### Computed values of minimum direct gap, elastic constant C12, shear modulus and elastic constant C11 for crystals that contain hafnium

Listed in the table are the minimum direct gap, elastic constant C12, shear modulus and elastic constant C11 of 9 crystals that contain hafnium, computed with LDA using the VASP 6.6.1 code.

<table>
<tr><th>crystal</th><th>minimum direct gap (eV)</th><th>C12 (GPa)</th><th>shear modulus (GPa)</th><th>C11 (GPa)</th></tr>
<tr><td>HfSi4GeN8 (R3m)</td><td>1.5</td><td>145.8</td><td>181.3</td><td>538.74</td></tr>
<tr><td>ZrHfSiGeO8 (I-4m2)</td><td>5.0</td><td>84.9</td><td>100.0</td><td>421.65</td></tr>
<tr><td>BaCaHf2O6 (P4/mmm)</td><td>3.8</td><td>90.2</td><td>96.3</td><td>391.17</td></tr>
<tr><td>BaHf2PbO6 (P4/mmm)</td><td>3.7</td><td>99.5</td><td>103.2</td><td>375.84</td></tr>
<tr><td>HfSiC2 (P3m1)</td><td>1.2</td><td>106.8</td><td>63.9</td><td>299.12</td></tr>
<tr><td>ZrHfNi2Sn2 (R3m)</td><td>0.9</td><td>88.3</td><td>85.8</td><td>258.73</td></tr>
<tr><td>Hf2AgIrSn2 (R3m)</td><td>1.2</td><td>100.4</td><td>63.2</td><td>235.18</td></tr>
<tr><td>HfRhBi (half-Heusler)</td><td>0.5</td><td>110.3</td><td>58.4</td><td>229.89</td></tr>
<tr><td>HfC (zinc blende)</td><td>0.2</td><td>170.0</td><td>22.9</td><td>180.29</td></tr>
</table>

- Crystals with a higher elastic constant C11 tend to have a larger minimum direct gap as well, although the trend is not strict.
- One exception is worth pointing out: HfSi4GeN8 has a higher elastic constant C11 than BaCaHf2O6 (538.74 GPa against 391.17 GPa), but its minimum direct gap is smaller, 1.5 eV compared with 3.8 eV.
- The minimum direct gap ranges from 0.2 eV for HfC up to 5.0 eV for ZrHfSiGeO8.
- The 3 crystals that contain oxygen have a mean minimum direct gap of 4.2 eV, while the rest average 0.9 eV.